Data on point defects in crystals that contain silicon: outward shift of the neighbours, density of states near the Fermi level and defect formation energy

The following data cover 17 point defects in crystals that contain silicon. Their outward shift of the neighbours, density of states near the Fermi level and defect formation energy were calculated with PBEsol, using the unnamed code.

| crystal | crystal structure | defect | mean outward shift of neighbours (Å) | DOS within 0.4 eV of the Fermi level (states/eV per atom) | defect formation energy (eV) |
|---|---|---|---|---|---|
| Si4GeC3 | Amm2 | Si vacancy (next to 4 C), cell of 47 atoms | 0.37 | 0.167 | 3.43 |
| TaWSi4 | C2/m | Si vacancy (next to 5 Si, 3 Ta and 2 W), cell of 35 atoms | 0.01 | 0.321 | 3.23 |
| TaW2Si6 | C2/m | Si vacancy (next to 5 Si and 5 W), cell of 26 atoms | -0.03 | 0.335 | 3.07 |
| W2MoSi4Ge2 | Cm | Si vacancy (next to 2 Ge, 3 Si and 5 W), cell of 26 atoms | -0.03 | 0.350 | 2.80 |
| Co3NiSi8 | Cmmm | Si vacancy (next to 3 Co and 1 Ni), cell of 23 atoms | 0.00 | 0.371 | 2.72 |
| Hf2Ti5IrSi8 | Pm | Ti vacancy (site 4 of 5), cell of 31 atoms | -0.09 | 0.449 | 2.39 |
| Ti4Si3Ge | P2/m | Si vacancy (site 1 of 3), cell of 31 atoms | -0.02 | 0.661 | 2.38 |
| Ti2SiGe | P2/m | Si vacancy, +1.5% biaxial strain in the (001) plane, cell of 23 atoms | -0.01 | 0.728 | 2.33 |
| Ti3WSi8 | Amm2 | Ti vacancy (site 2 of 2), cell of 35 atoms | -0.10 | 0.350 | 2.05 |
| NbW2Si6 | C222 | Si vacancy (next to 3 Nb, 5 Si and 2 W), cell of 35 atoms | -0.04 | 0.337 | 2.01 |
| Ti3NbSi4 | Pmmm | Ti vacancy (next to 8 Si and 4 Ti), cell of 31 atoms | -0.05 | 0.614 | 1.87 |
| Ti2NiPtSi2 | Pmn2_1 | Pt-on-Ti antisite (11-fold site), cell of 24 atoms | 0.01 | 0.594 | 1.67 |
| HfReSi | P-62m | Hf-on-Re antisite, cell of 27 atoms | 0.06 | 0.370 | 1.36 |
| Si2GeSnC2 | P3m1 | Ge-on-Si antisite (next to 4 C), cell of 24 atoms | 0.09 | 0.118 | 0.68 |
| Zr3TiPt4Si4 | Pm | Ti-on-Zr antisite (next to 6 Pt, 5 Si, 2 Ti and 2 Zr), cell of 24 atoms | -0.02 | 0.362 | 0.55 |
| Ti3NbSi3Ge | Pm | Ge-on-Si antisite (site 3 of 3), cell of 32 atoms | 0.03 | 0.586 | 0.26 |
| Si3Ge7C4 | R3m | Ge vacancy (site 5 of 7), cell of 41 atoms | -0.38 | 0.194 | -1.28 |

The defect formation energy ranges from -1.28 eV for the Ge vacancy in Si3Ge7C4 to 3.43 eV for the Si vacancy in Si4GeC3. Judged from this table, defect formation energy and density of states near the Fermi level are not related in any obvious manner. The 3 crystals that contain carbon have a mean defect formation energy of 0.94 eV, against 2.05 eV for the rest.